The data cover 18 sheets that contain tellurium. Their electron affinity, ionisation energy and band gap were computed in GPAW at the r2SCAN level.

| crystal | electron affinity (eV) | ionisation energy (eV) | band gap (eV) |
|---|---|---|---|
| Ga2Te3 | 4.37 | 4.82 | 0.4 |
| As2Te3 | 4.21 | 4.83 | 0.6 |
| W2Te3S | 3.77 | 4.94 | 1.2 |
| TiPt2TeSe4S | 4.77 | 4.98 | 0.2 |
| MnBi2Te4 | 4.00 | 5.05 | 1.1 |
| Al3GaTe4 | 3.43 | 5.08 | 1.6 |
| Hf3Te2Se3S | 4.75 | 5.14 | 0.4 |
| AlGaTe2 | 3.53 | 5.17 | 1.6 |
| Hf2TeSe2S | 4.81 | 5.28 | 0.5 |
| ZrHf3Te2Se4S2 | 4.87 | 5.31 | 0.4 |
| Zr3HfTe2Se4S2 | 4.97 | 5.37 | 0.4 |
| Zr2TeSe2S | 5.00 | 5.40 | 0.4 |
| Al6TeSe5 | 3.13 | 5.48 | 2.4 |
| In2Sb4Te3Se6 | 5.13 | 5.57 | 0.4 |
| PbBi2Te4 | 4.32 | 5.64 | 1.3 |
| Ga3TeSe2 | 3.67 | 5.71 | 2.0 |
| Ga8Te2Se5S | 3.67 | 5.92 | 2.2 |
| Hf4TeS7 | 5.04 | 6.12 | 1.1 |

A larger band gap tends to go with a smaller electron affinity. The rule does not hold for every pair. Hf4TeS7 and Ga2Te3 go against this tendency. Hf4TeS7 has the larger band gap of the two (1.1 eV against 0.4 eV). Yet its electron affinity is larger (5.04 eV against 4.37 eV). A mean electron affinity of 3.36 eV holds for the 3 crystals that contain aluminium. The remaining crystals give a mean of 4.49 eV.